# Table of crystals that contain lead with volume per atom and band gap

What follows is a table of 13 crystals that contain lead. The volume per atom and band gap in it were calculated at the r2SCAN+rVV10 level with the unnamed code. Keep in mind that the mean atomic mass comes from the formula, not from the calculations.

| crystal | volume per atom (Å³) | band gap (eV) | mean atomic mass (u) |
|---|---|---|---|
| SiPbO3 (Cmcm) | 11.0 | 0.9 | 56.7 |
| PbBiAsI2 (P-6m2) | 44.8 | 0.0 | 149.0 |
| Pb7SeS6 (C2/m) | 26.6 | 0.6 | 123.0 |
| SiSn2PbO8 (Cmmm) | 11.2 | 0.9 | 50.1 |
| Pb2SeS (P4mm) | 27.7 | 0.5 | 131.4 |
| SnPbTeSe2 (R3m) | 29.2 | 0.0 | 122.3 |
| PbO2 (Pbcn) | 13.5 | 0.0 | 79.7 |
| Zr2TiPb3O9 (Amm2) | 13.8 | 3.0 | 66.4 |
| Sr2MgNb2PbO9 (P-3m1) | 12.8 | 3.4 | 49.1 |
| HfPb3O8 (Immm) | 13.6 | 0.5 | 77.3 |
| Pb3Se2S (Immm) | 28.0 | 0.6 | 135.3 |
| La2TiPbO6 (R-3) | 14.7 | 2.3 | 62.9 |
| SiSnPb2O8 (Cmm2) | 11.7 | 0.2 | 57.4 |

Mean atomic mass and volume per atom broadly move in the same direction in this set: a higher mean atomic mass tends to come with a larger volume per atom. Compare PbO2 with La2TiPbO6. Although PbO2 has the higher mean atomic mass, 79.7 u against 62.9 u, its volume per atom of 13.5 Å³ is smaller than that of La2TiPbO6, 14.7 Å³.

Another exception: SiPbO3 has a higher mean atomic mass than Sr2MgNb2PbO9 (56.7 u against 49.1 u), but its volume per atom is smaller, 11.0 Å³ compared with 12.8 Å³. Of all the entries, SiPbO3 has the smallest volume per atom (11.0 Å³), while PbBiAsI2 has the largest (44.8 Å³).